## Substitution energy and density of states near the Fermi level of point defects in crystals that contain nitrogen

We calculate the substitution energy and density of states near the Fermi level of 6 point defects in crystals that contain nitrogen with LDA in CP2K 2026.2 and collect the values in the table below.

```json
[
  {"crystal": "Ga3As2N", "crystal structure": "P3m1", "defect": "Se-doped, cell of 24 atoms", "substitution energy (eV)": -0.39, "DOS within 0.4 eV of the Fermi level (states/eV per atom)": 0.1},
  {"crystal": "In3AsPN", "crystal structure": "P3m1", "defect": "S-doped, cell of 24 atoms", "substitution energy (eV)": -0.94, "DOS within 0.4 eV of the Fermi level (states/eV per atom)": 0.1},
  {"crystal": "AlGaPN", "crystal structure": "Pmm2", "defect": "Zn-doped, cell of 32 atoms", "substitution energy (eV)": 0.56, "DOS within 0.4 eV of the Fermi level (states/eV per atom)": 0.1},
  {"crystal": "Al3Ga4BAs4N4", "crystal structure": "P3m1", "defect": "Sb-doped, cell of 32 atoms", "substitution energy (eV)": 1.77, "DOS within 0.4 eV of the Fermi level (states/eV per atom)": 0.2},
  {"crystal": "LaNiBN", "crystal structure": "P4/nmm", "defect": "Zn-doped, cell of 32 atoms", "substitution energy (eV)": 1.27, "DOS within 0.4 eV of the Fermi level (states/eV per atom)": 0.4},
  {"crystal": "ZrTiN2", "crystal structure": "R-3m", "defect": "O-doped, cell of 32 atoms", "substitution energy (eV)": -1.50, "DOS within 0.4 eV of the Fermi level (states/eV per atom)": 0.4}
]
```

The substitution energy peaks at 1.77 eV for Sb-doped Al3Ga4BAs4N4 and bottoms out at -1.50 eV for O-doped ZrTiN2. Knowing the substitution energy tells us little about the density of states near the Fermi level here.